## Calculated Fermi velocities of crystals of the NiAs type

The values in the table below are the Fermi velocities of 7 crystals of the NiAs type, calculated with WC using SIESTA 5.4.2. The geometries come from an earlier relaxation with PBE, not from these calculations. I included the mean atomic mass, though it comes from the formula alone and not from the calculations.

| crystal | mean Fermi velocity (×10⁵ m/s) | mean atomic mass (u) |
|---|---|---|
| CoSn | 4.4 | 88.8 |
| PtSb | 7.5 | 158.4 |
| RhSn | 7.9 | 110.8 |
| PdBi | 8.6 | 157.7 |
| PtSn | 9.3 | 156.9 |
| CuSn | 11.6 | 91.1 |
| AuSn | 11.7 | 157.8 |

I looked for a link between the Fermi velocity and the mean atomic mass, but within this table there is none that stands out.